For 12 films that contain bismuth the surface energy and minimum direct gap were computed with PBE, using Quantum ESPRESSO 7.5, and the results are listed below.

```
crystal          crystal structure    film  surface energy (J/m²)  minimum direct gap (eV)
NaBiF4(11-20)                 R-3m   4.1 Å                  0.210                     4.40
BiSb3Te4S2(010)                 Cm   4.2 Å                  0.123                     1.56
Sc2BiN3(010)                  Immm   4.8 Å                  0.311                     1.92
Na2Bi2TeS3(010)                 Cm  10.4 Å                  0.434                     0.94
TlBiSeS(100)                  C2/m   7.5 Å                  0.152                     1.23
Bi2Se3(001)                   Pnma  17.1 Å                  0.216                     1.14
KBiS2(11-20)                  R-3m   8.3 Å                  0.281                     2.09
AgBiO2(110)                 Pmc2_1   7.0 Å                  0.103                     1.43
NbBiO4(010)                   P2/c  11.5 Å                  0.370                     2.60
ZnBi(001)                     Pbca   4.2 Å                  0.210                     0.88
Li3Bi(0001)               P6_3/mmc  12.8 Å                  0.325                     0.88
InBiO3(100)                   Pnma   6.1 Å                  0.574                     1.91
```

I could not see any consistent connection between the minimum direct gaps and the surface energies in this set. Of all the entries, InBiO3(100) comes out with the highest surface energy (0.574 J/m²) and AgBiO2(110) with the lowest (0.103 J/m²).